## Surface energy and mean nearest-neighbour distance of films that contain zinc

Listed are 8 films that contain zinc with their surface energy and mean nearest-neighbour distance, all computed at the SevenNet-0 level in SevenNet.

| crystal | crystal structure | film | surface energy (J/m²) | mean nearest-neighbour distance (Å) |
|---|---|---|---|---|
| Mn2ZnNi(110) | P4/mmm | 8.2 Å | 1.45 | 2.487 |
| MgZnSe2(11-20) | R3m | 6.2 Å | 0.43 | 2.460 |
| Zn2TeSe(11-20) | P3m1 | 6.3 Å | 0.20 | 2.481 |
| Mg2ZnO3(010) | Immm | 4.3 Å | 0.82 | 2.134 |
| MgZnF4(100) | Cmmm | 16.8 Å | 0.45 | 2.009 |
| MgZn4S5(11-20) | R3m | 3.9 Å | 0.37 | 2.286 |
| MgZn3O4(100) | Imm2 | 8.6 Å | 1.02 | 1.967 |
| ZnCdO2(11-20) | P3m1 | 6.7 Å | 0.59 | 1.990 |

The largest mean nearest-neighbour distance belongs to Mn2ZnNi(110) (2.487 Å), the smallest mean nearest-neighbour distance to MgZn3O4(100) (1.967 Å). No clear link between surface energy and mean nearest-neighbour distance appears here.